**Crystals of three elements: band gap, Young's modulus and transverse speed of sound**

We ran PBEsol calculations in Quantum ESPRESSO 7.5 for 9 crystals of three elements. The table shows the resulting band gap, Young's modulus and transverse speed of sound.

| crystal | structure | band gap (eV) | Young's modulus (GPa) | transverse speed of sound (km/s) |
|---|---|---|---|---|
| ScHfB4 | Pmmm | 0.0 | 525.6 | 5.57 |
| Al3NiRu2 | P-3m1 | 0.0 | 299.6 | 4.00 |
| TiNiSi | P-62m | 0.0 | 266.7 | 4.26 |
| CoMoSi | half-Heusler | 0.0 | 239.6 | 3.51 |
| SnNF | half-Heusler | 0.4 | 205.1 | 3.36 |
| GaIn2P3 | I-4m2 | 0.7 | 94.9 | 2.84 |
| NaMgAs | P4/nmm | 1.0 | 52.5 | 2.66 |
| Mg3ZnTe4 | P-43m | 1.8 | 36.7 | 1.80 |
| K4BrF3 | Pm-3m | 5.1 | 33.0 | 2.28 |

Compare the band gap and Young's modulus columns. Mostly, where the band gap is larger, the Young's modulus is lower.